The distance to the site's neighbours, maximum gap near the Fermi level and substitution energy given here for 6 point defects in crystals that contain zinc are computed values. They come from PBEsol calculations carried out with the unnamed code.

```
crystal	crystal structure	defect	mean distance to neighbours (Å)	max. gap near the Fermi level (eV)	substitution energy (eV)
ZnSnP2	I-42d	Y-doped, cell of 32 atoms	2.662	0.9	-0.500
Cu2ZnSnS4	I-4	Y-doped, cell of 32 atoms	2.574	0.3	-2.800
ZnSiP2	I-42d	Ge-doped, cell of 32 atoms	2.322	1.2	0.447
Mg2ZnCdO4	P3m1	F-doped, cell of 32 atoms	2.232	0.5	-0.182
MgZn2O3	P3m1	Ag-doped, cell of 48 atoms	2.187	0.8	3.950
Zn2SiO4	I-42d	In-doped, cell of 42 atoms	2.124	2.3	1.560
```

Of all crystals listed, Ag-doped MgZn2O3 has the highest substitution energy (3.950 eV). Y-doped Cu2ZnSnS4 has the lowest substitution energy (−2.800 eV). There is an inverse tendency between distance to the site's neighbours and substitution energy. Crystals with a larger distance to the site's neighbours mostly show a lower substitution energy. An example against the trend is Y-doped ZnSnP2. Its distance to the site's neighbours of 2.662 Å exceeds the 2.574 Å of Y-doped Cu2ZnSnS4. Its substitution energy of −0.500 eV is nonetheless higher than that of Y-doped Cu2ZnSnS4, which is −2.800 eV. The defects considered here carry no charge. Atoms removed or added are exchanged with the pure elements.